Table of films with (11-20) faces with their computed electron affinity and band gap

What you see in the table are the electron affinity and band gap of 10 films with (11-20) faces, calculated with BLYP using VASP. These calculations use structures that were relaxed with a different method, PBE.

| crystal | crystal structure | film | electron affinity (eV) | band gap (eV) |
|---|---|---|---|---|
| InAuTe2(11-20) | R3m | 9.3 Å | 4.1 | 0.731 |
| CdPbTe2(11-20) | R-3m | 9.0 Å | 3.9 | 0.726 |
| MgSnAs2(11-20) | R3m | 8.6 Å | 4.3 | 0.560 |
| CaCd2As2(11-20) | P-3m1 | 6.7 Å | 4.0 | 0.174 |
| Pb5SeS4(11-20) | R-3m | 8.6 Å | 3.1 | 1.327 |
| SiGe5(11-20) | P3m1 | 8.1 Å, H-capped | 3.3 | 1.017 |
| SnPbTe2(11-20) | R-3m | 9.2 Å | 3.6 | 0.759 |
| MgZnO2(11-20) | P3m1 | 6.6 Å | 3.4 | 2.266 |
| CdTe(11-20) | wurtzite | 11.7 Å | 3.8 | 1.357 |
| GaCuAsBr(11-20) | R3m | 8.1 Å | 3.7 | 1.303 |

The electron affinity spans from 3.1 eV for Pb5SeS4(11-20) up to 4.3 eV for MgSnAs2(11-20). In general, a larger electron affinity comes with a smaller band gap in this table, with some exceptions. One pair that breaks the pattern is CdTe(11-20) and SiGe5(11-20). The electron affinity of CdTe(11-20) is 3.8 eV and that of SiGe5(11-20) is 3.3 eV, yet the band gap of CdTe(11-20), 1.357 eV, is larger than the 1.017 eV of SiGe5(11-20).